Here, 7 crystals of space group P2/m are listed with their bulk modulus and minimum optical phonon frequency. Each value was computed with PET-OMat-S in UPET.

```
crystal     bulk modulus (GPa)  min. optical phonon at Γ (cm⁻¹)
TiNb5                    155.8                             73.3
Co4NiCu2Ru               177.5                             88.5
MnWB8                    238.3                            127.2
ScAl2InN4                198.0                            144.1
MnMoB8                   234.4                            148.2
NbWMo2                   243.5                            154.9
MnCrB8                   261.4                            271.8
```

Of all crystals in the table, MnCrB8 has the highest minimum optical phonon frequency, at 271.8 cm⁻¹. TiNb5 has the lowest minimum optical phonon frequency, at 73.3 cm⁻¹. When the bulk modulus is higher, the minimum optical phonon frequency is usually higher too. One exception can be seen when MnWB8 is compared with ScAl2InN4. MnWB8 has the higher bulk modulus, 238.3 GPa against 198.0 GPa. But its minimum optical phonon frequency is lower, 127.2 cm⁻¹ against 144.1 cm⁻¹. Of the crystals in the table, 3 contain boron. Their mean minimum optical phonon frequency is 182.4 cm⁻¹. The mean minimum optical phonon frequency of all others is 115.2 cm⁻¹.